Below are 20 films that contain nitrogen. For each one, the table gives electron affinity, minimum direct gap, ionisation energy and surface energy. The values come from HSE06 calculations in the unnamed plane-wave code.

| crystal | crystal structure | film | electron affinity (eV) | minimum direct gap (eV) | ionisation energy (eV) | surface energy (J/m²) |
|---|---|---|---|---|---|---|
| Ba3ZnN2O(110) | P4/mmm | 8.6 Å | 1.376 | 1.422 | 2.8 | 0.36 |
| Sr2NF(001) | Fd-3m | 10.6 Å | 1.266 | 1.644 | 2.9 | 0.49 |
| Mg3N2(11-20) | R-3c | 5.4 Å | 2.198 | 1.017 | 3.2 | 1.60 |
| Ba2ZnAsN(010) | P2_1/m | 6.2 Å | 2.498 | 0.849 | 3.3 | 0.84 |
| MgZn2N2(10-11) | P-3m1 | 5.1 Å | 3.041 | 1.202 | 4.2 | 1.01 |
| ZrZnN2(11-20) | P3m1 | 4.9 Å | 1.907 | 2.874 | 4.7 | 1.64 |
| Ca2PN3(001) | Cmce | 16.8 Å | 1.223 | 3.488 | 4.7 | 1.18 |
| Hf2CN4(11-20) | P-3m1 | 3.5 Å | 2.769 | 2.678 | 5.4 | 1.22 |
| GeN2(001) | Pa-3 | 7.0 Å | 3.291 | 2.847 | 5.5 | 1.85 |
| CdCN2(11-20) | R-3m | 15.9 Å | 2.221 | 3.355 | 5.5 | 0.45 |
| Mg2SbN3(110) | Cmc2_1 | 5.1 Å | 3.896 | 1.932 | 5.8 | 1.79 |
| MgCN2(11-20) | P6_3/mmc | 8.1 Å | 1.640 | 4.340 | 5.9 | 0.74 |
| TaZn2N3(100) | Cmc2_1 | 14.6 Å | 2.727 | 3.703 | 6.2 | 1.00 |
| CdSiN2(010) | Pna2_1 | 6.7 Å | 3.615 | 2.963 | 6.2 | 1.80 |
| ZnAlNO(100) | Pca2_1 | 8.2 Å | 3.150 | 3.172 | 6.2 | 1.60 |
| Zn2GaNO2(100) | Cmc2_1 | 14.4 Å | 3.511 | 2.770 | 6.3 | 0.82 |
| CdGeN2(010) | Pna2_1 | 10.3 Å | 4.194 | 2.286 | 6.3 | 1.56 |
| SrN6(010) | Fddd | 11.5 Å | 1.579 | 4.937 | 6.4 | 0.31 |
| ZnCN2(110) | I-42d | 12.4 Å | 2.420 | 4.826 | 6.9 | 0.34 |
| HC2N3(110) | Cmc2_1 | 3.9 Å | 3.186 | 4.163 | 7.2 | 0.34 |

Minimum direct gap and ionisation energy tend to go together. Where the minimum direct gap is larger, the ionisation energy is usually higher too. The tendency does not hold for Ca2PN3(001) and CdGeN2(010). The minimum direct gap is 3.488 eV for Ca2PN3(001) and 2.286 eV for CdGeN2(010). The ionisation energy is 4.7 eV for Ca2PN3(001) and 6.3 eV for CdGeN2(010), so lower for Ca2PN3(001).